This table gives the elastic constant C33 and lattice parameter a of 8 crystals of the NiAs type. Every value was computed with r2SCAN using VASP 6.6.1.

| crystal | C33 (GPa) | a (Å) |
|---|---|---|
| AuPb | 117.34 | 4.56 |
| PtPb | 230.47 | 4.33 |
| InAu | 124.53 | 4.29 |
| IrPb | 241.16 | 4.15 |
| AuSi | 230.98 | 3.89 |
| AlAs | 179.63 | 3.75 |
| ZrN | 546.20 | 3.19 |
| TaN | 832.66 | 2.91 |

In general, a larger lattice parameter a goes with a lower elastic constant C33 in this table. For IrPb (lattice parameter a 4.15 Å, elastic constant C33 241.16 GPa) and AlAs (lattice parameter a 3.75 Å, elastic constant C33 179.63 GPa), the tendency fails: the larger lattice parameter a belongs to IrPb, yet its elastic constant C33 is higher. Values of lattice parameter a range from 2.91 Å for TaN up to 4.56 Å for AuPb. Of the entries, 3 contain lead. Their mean lattice parameter a is 4.35 Å, against 3.61 Å for the remainder.